Comparing maximum atomic spin moment, distance to the site's neighbours, change in volume per atom and gap between filled and empty levels across point defects in crystals that contain oxygen

Here we look at 9 point defects in crystals that contain oxygen. For each one the table gives maximum atomic spin moment, distance to the site's neighbours, change in volume per atom and gap between filled and empty levels, calculated with PBEsol using VASP.

| crystal | crystal structure | defect | max. spin moment of an atom (μB) | mean distance to neighbours (Å) | change in volume (%) | gap between filled and empty levels (eV) |
|---|---|---|---|---|---|---|
| AlInO3 | R-3 | N-doped, cell of 40 atoms | 0.494 | 2.022 | 0.570 | 0.6 |
| SiGeO4 | Pmmm | 25% Fe | 1.563 | 1.846 | −0.898 | 0.4 |
| Ga2In2GeO8 | Cm | Hg-doped, cell of 26 atoms | 0.215 | 2.324 | 2.976 | 0.3 |
| SrCu2O2 | I4_1/amd | 25% Co | 1.771 | 1.780 | 0.477 | 0.2 |
| SiO2 | P4_12_12 | B-doped, cell of 24 atoms | 0.190 | 1.455 | −6.310 | 0.1 |
| MnNiO3 | R-3 | Si-doped, cell of 40 atoms | 2.959 | 1.828 | 0.189 | 0.0 |
| Ba2ZrSnO6 | P4/mmm | 16.7% N | 0.546 | 2.100 | 1.788 | 0.0 |
| ZnCdSnO4 | Imma | In-doped, cell of 28 atoms | 0.121 | 2.197 | −0.018 | 0.0 |
| Ti2GaCuO6 | R3 | Pd-doped, cell of 40 atoms | 0.678 | 2.174 | 1.252 | 0.0 |

The distance to the site's neighbours does not follow the gap between filled and empty levels in any obvious way. Neither one rises or falls with the other across the table.